This table holds calculated density of states near the Fermi level, formation energy and mean nearest-neighbour distance for 6 crystals that contain silicon. The calculations were done in the unnamed code at the PBEsol level. Unlike the other columns, the mean atomic mass is taken from the formula, not from the calculations.

| crystal | DOS within 0.2 eV of the Fermi level (states/eV per atom) | mean atomic mass (u) | formation energy (eV/atom) | mean nearest-neighbour distance (Å) |
|---|---|---|---|---|
| TiSiGe2N4 (I-4) | 0.173 | 35 | -0.337 | 1.912 |
| Zr2SiC (Pmc2_1) | 0.246 | 56 | -0.541 | 2.347 |
| TiTaSi4 (F222) | 0.253 | 57 | -0.629 | 2.530 |
| Si2Se3S (Fmm2) | 0.331 | 54 | 0.127 | 2.431 |
| Ti3TaSi4 (Pmmm) | 0.580 | 55 | -0.540 | 2.585 |
| Hf2TiMoSi4 (Pmm2) | 0.596 | 77 | -0.441 | 2.627 |

The mean nearest-neighbour distance ranges from 1.912 Å for TiSiGe2N4 to 2.627 Å for Hf2TiMoSi4. There is a tendency for the density of states near the Fermi level to be higher when the mean nearest-neighbour distance is larger. The tendency does not hold for TiTaSi4 and Si2Se3S. With 2.530 Å against 2.431 Å, TiTaSi4 has the larger mean nearest-neighbour distance, but with 0.253 states/eV per atom against 0.331 states/eV per atom, its density of states near the Fermi level is lower.